**Arsenic-doped crystals compared by change in volume per atom and distance to the site's neighbours**

The table below lists the change in volume per atom and distance to the site's neighbours of 13 arsenic-doped crystals, as calculated with PBE in VASP.

```json
[
  {"crystal": "NbSiC2", "crystal structure": "R3m", "defect": "As-doped, cell of 28 atoms", "change in volume (%)": 4.11, "mean distance to neighbours (Å)": 2.3549},
  {"crystal": "MoSi4C5", "crystal structure": "P3m1", "defect": "As-doped, cell of 40 atoms", "change in volume (%)": 3.25, "mean distance to neighbours (Å)": 2.4060},
  {"crystal": "TaNbO5", "crystal structure": "Pmn2_1", "defect": "As-doped, cell of 28 atoms", "change in volume (%)": 8.65, "mean distance to neighbours (Å)": 2.4416},
  {"crystal": "Si3Ge", "crystal structure": "P-4m2", "defect": "As-doped, cell of 32 atoms", "change in volume (%)": 0.09, "mean distance to neighbours (Å)": 2.4553},
  {"crystal": "AlIn5N6", "crystal structure": "P3m1", "defect": "As-doped, cell of 48 atoms", "change in volume (%)": 2.81, "mean distance to neighbours (Å)": 2.4863},
  {"crystal": "LiCuAg6O4", "crystal structure": "I222", "defect": "As-doped, cell of 24 atoms", "change in volume (%)": 4.35, "mean distance to neighbours (Å)": 2.5540},
  {"crystal": "SiGe4Sn", "crystal structure": "P3m1", "defect": "As-doped, cell of 36 atoms", "change in volume (%)": 0.95, "mean distance to neighbours (Å)": 2.5674},
  {"crystal": "Ba2AgSi3", "crystal structure": "Fddd", "defect": "As-doped, cell of 24 atoms", "change in volume (%)": 0.20, "mean distance to neighbours (Å)": 2.5771},
  {"crystal": "Cd3HgSe2S2", "crystal structure": "Pmm2", "defect": "As-doped, cell of 32 atoms", "change in volume (%)": -0.21, "mean distance to neighbours (Å)": 2.6010},
  {"crystal": "Ga2InSb3", "crystal structure": "P3m1", "defect": "As-doped, cell of 24 atoms", "change in volume (%)": -1.71, "mean distance to neighbours (Å)": 2.6240},
  {"crystal": "CdTe", "crystal structure": "P3_121", "defect": "As-doped, cell of 24 atoms", "change in volume (%)": -1.96, "mean distance to neighbours (Å)": 2.6445},
  {"crystal": "MgTe2", "crystal structure": "Pa-3", "defect": "As-doped, cell of 24 atoms", "change in volume (%)": -1.52, "mean distance to neighbours (Å)": 2.7404},
  {"crystal": "Mg2Cd4Se3S3", "crystal structure": "P-3m1", "defect": "As-doped, cell of 36 atoms", "change in volume (%)": 0.96, "mean distance to neighbours (Å)": 2.7528}
]
```

Of the crystals listed, As-doped Mg2Cd4Se3S3 has the largest distance to the site's neighbours, at 2.7528 Å, and As-doped NbSiC2 the smallest distance to the site's neighbours, at 2.3549 Å. As a rule, though with some exceptions, the crystals with a larger distance to the site's neighbours are those with a smaller change in volume per atom. As-doped Mg2Cd4Se3S3 departs from this trend. Its distance to the site's neighbours is larger than that of As-doped Cd3HgSe2S2 (2.7528 Å against 2.6010 Å), yet its change in volume per atom is larger (0.96 % against −0.21 %). For As-doped TaNbO5 and As-doped Si3Ge the distance to the site's neighbours is practically the same (2.4416 Å and 2.4553 Å), whereas the change in volume per atom is not (8.65 % and 0.09 %).